# Crystals of two elements and their calculated density of states near the Fermi level and Fermi velocity

The following table holds calculated values. It gives the density of states near the Fermi level and Fermi velocity for 11 crystals of two elements. The calculations used LDA in PySCF. The geometries come from an earlier relaxation with PBE, a separate method. The column for mean atomic mass needs no calculation. It is taken from the chemical formula.

| crystal | structure | DOS within 0.2 eV of the Fermi level (states/eV per atom) | mean atomic mass (u) | mean Fermi velocity (×10⁵ m/s) |
|---|---|---|---|---|
| SiC | WC type | 0.29 | 20.0 | 10.82 |
| Al2Cu | CdI2 type | 0.23 | 39.2 | 10.64 |
| MnGa | P4/mmm | 0.50 | 62.3 | 4.89 |
| PdS | wurtzite | 0.89 | 69.2 | 4.28 |
| InSi | zinc blende | 0.70 | 71.5 | 6.71 |
| NbMo | Cmmm | 0.62 | 94.4 | 7.59 |
| TaV | R-3m | 1.75 | 115.9 | 3.63 |
| TaV | Cmmm | 1.68 | 115.9 | 4.04 |
| WMo | R-3m | 0.77 | 139.9 | 6.73 |
| RhRe | P4/mmm | 0.90 | 144.6 | 5.24 |
| HfIr3 | Cu3Au type | 0.65 | 188.8 | 5.25 |

As a rule, a higher Fermi velocity goes with a lower density of states near the Fermi level in this table. WMo and MnGa go against this tendency. The Fermi velocity of WMo is higher, at 6.73 ×10⁵ m/s against 4.89 ×10⁵ m/s. Yet its density of states near the Fermi level is higher, at 0.77 states/eV per atom against 0.50 states/eV per atom. SiC has the highest Fermi velocity in the table, at 10.82 ×10⁵ m/s. TaV (R-3m) has the lowest, at 3.63 ×10⁵ m/s.